### Values of outward shift of the neighbours, defect formation energy, gap between filled and empty levels and maximum shift of a host atom in point defects in crystals that contain carbon

Below are 9 point defects in crystals that contain carbon with their outward shift of the neighbours, defect formation energy, gap between filled and empty levels and maximum shift of a host atom, each calculated with r2SCAN using VASP.

| crystal | crystal structure | defect | mean outward shift of neighbours (Å) | defect formation energy (eV) | gap between filled and empty levels (eV) | max. shift of a host atom (Å) |
|---|---|---|---|---|---|---|
| MgGeCS | Pmm2 | Ge vacancy, cell of 31 atoms | 0.325 | 4.72 | 0.276 | 0.33 |
| Si8Ge7C | C2 | Si-on-Ge antisite (site 2 of 4), cell of 32 atoms | -0.036 | 0.00 | 0.563 | 0.04 |
| KCaCO3F | P-6m2 | O vacancy, cell of 27 atoms | -0.224 | 4.76 | 3.765 | 0.22 |
| C | diamond | C vacancy, cell of 53 atoms | 0.122 | 6.43 | 0.000 | 0.12 |
| Si5Ge2C | I-4 | Ge-on-Si antisite (next to 1 C), cell of 32 atoms | 0.062 | 0.27 | 0.462 | 0.06 |
| Si4SnC5 | R3m | Sn-on-Si antisite (site 1 of 4), cell of 40 atoms | 0.181 | 2.60 | 1.082 | 0.26 |
| Y6AlGaC2 | Fm-3m | Ga-on-Y antisite, cell of 30 atoms | -0.168 | 2.07 | 0.000 | 0.17 |
| Si6GeC5 | P31m | Si-on-C antisite (site 2 of 2), cell of 36 atoms | 0.258 | 2.28 | 1.571 | 0.31 |
| SiC | P3m1 | Si vacancy (site 2 of 5), cell of 39 atoms | 0.260 | 7.19 | 0.543 | 0.32 |

Crystals with a larger maximum shift of a host atom tend to have a larger outward shift of the neighbours as well, though not in every case. Compared with the Ge-on-Si antisite in Si5Ge2C, the O vacancy in KCaCO3F has a larger maximum shift of a host atom (0.22 Å against 0.06 Å) and still an outward shift of the neighbours that is smaller (-0.224 Å against 0.062 Å). No crystal here exceeds the Ge vacancy in MgGeCS in maximum shift of a host atom (0.33 Å), and none falls below the Si-on-Ge antisite in Si8Ge7C (0.04 Å).

Each defect is neutral, and its energy counts atoms as exchanged with the pure elements.